# C-axis product of resistivity and mean free path and density for crystals of space group P6_3/mmc

This table holds calculated c-axis product of resistivity and mean free path and density for 8 crystals of space group P6_3/mmc. The method is PBEsol, and the program is the unnamed code.

```
crystal	c-axis product of resistivity and mean free path (×10⁻¹⁶ Ω m²)	density (g/cm³)
ReB2	6.18	12.79
ReC2	6.56	12.33
Pd	6.58	12.12
RuB2	7.58	7.76
LaSiGe	12.42	6.00
Zr2S	21.15	6.02
Hf2S	22.26	11.42
Ti2S	28.36	4.56
```

C-axis product of resistivity and mean free path ranges from 6.18 ×10⁻¹⁶ Ω m² for ReB2 to 28.36 ×10⁻¹⁶ Ω m² for Ti2S. A higher density tends to go with a smaller c-axis product of resistivity and mean free path. Against this tendency, the density of Hf2S exceeds that of LaSiGe (11.42 g/cm³ against 6.00 g/cm³), while its c-axis product of resistivity and mean free path is larger: 22.26 ×10⁻¹⁶ Ω m² against 12.42 ×10⁻¹⁶ Ω m². In the series Ti2S 28.36 ×10⁻¹⁶ Ω m², Zr2S 21.15 ×10⁻¹⁶ Ω m², Hf2S 22.26 ×10⁻¹⁶ Ω m², one element moves down its group, but the c-axis product of resistivity and mean free path neither rises nor falls all the way.